## Crystals of space group R-3m that contain nitrogen: minimum direct gap, density and volume per atom

The table lists the minimum direct gap, density and volume per atom of 6 crystals of space group R-3m that contain nitrogen, calculated with r2SCAN+rVV10 in the unnamed code. Unlike the other columns, the mean atomic mass follows directly from each formula.

\begin{tabular}{lrrrr}
\hline
crystal & minimum direct gap (eV) & mean atomic mass (u) & density (g/cm³) & volume per atom (Å³) \\
\hline
LaY4N5 & 0.7 & 56.46 & 6.130 & 15.29 \\
AlIn3N4 & 1.4 & 53.43 & 7.756 & 11.44 \\
Y3AlN4 & 1.6 & 43.72 & 5.597 & 12.97 \\
Sc3AlN4 & 1.9 & 27.23 & 4.290 & 10.54 \\
Ga3AlN4 & 2.3 & 36.52 & 6.707 & 9.04 \\
CdCN2 & 2.8 & 38.11 & 4.856 & 13.03 \\
\hline
\end{tabular}

At 15.29 Å³, the volume per atom of LaY4N5 is the largest in the table. The smallest is that of Ga3AlN4, at 9.04 Å³. Across the table, the volume per atom tends to be larger in crystals whose mean atomic mass is higher. AlIn3N4 departs from this pattern relative to CdCN2. Its mean atomic mass is higher, 53.43 u against 38.11 u, while its volume per atom is smaller, 11.44 Å³ against 13.03 Å³.